**Calculated density and mean nearest-neighbour distance of crystals that contain arsenic**

For 12 crystals that contain arsenic, the density and mean nearest-neighbour distance were calculated with LDA using CP2K, and the results are given in the table. With LDA, volumes are in general slightly underestimated, so that the densities come out slightly too high.

| crystal | structure | density (g/cm³) | mean nearest-neighbour distance (Å) |
|---|---|---|---|
| In2SbAs | P3m1 | 5.78 | 2.67 |
| GaIn5Sb3As3 | Cm | 5.76 | 2.64 |
| GaIn4Sb2As3 | Cm | 5.76 | 2.59 |
| Ga5InSb3As3 | Cm | 5.65 | 2.50 |
| ScAlGa4In2As8 | Pm | 5.06 | 2.46 |
| Ga3AlAs4 | Amm2 | 5.00 | 2.43 |
| AlGaIn2As2P2 | Pm | 4.77 | 2.43 |
| Ga4AsP3 | P-43m | 4.57 | 2.36 |
| AlBSbAs | P3m1 | 4.85 | 2.30 |
| B5SbAs2P2 | Imm2 | 4.87 | 2.03 |
| Y2VAsO8 | I-4m2 | 4.71 | 1.79 |
| B4AsPN2 | R3m | 4.11 | 1.69 |

In most cases, the mean nearest-neighbour distance is larger where the density is higher. One deviation is seen for B5SbAs2P2 compared with AlGaIn2As2P2: the density is higher for B5SbAs2P2 (4.87 g/cm³) than for AlGaIn2As2P2 (4.77 g/cm³), whereas the mean nearest-neighbour distance of B5SbAs2P2 (2.03 Å) is smaller than that of AlGaIn2As2P2 (2.43 Å). Values of the mean nearest-neighbour distance range from 1.69 Å for B4AsPN2 to 2.67 Å for In2SbAs.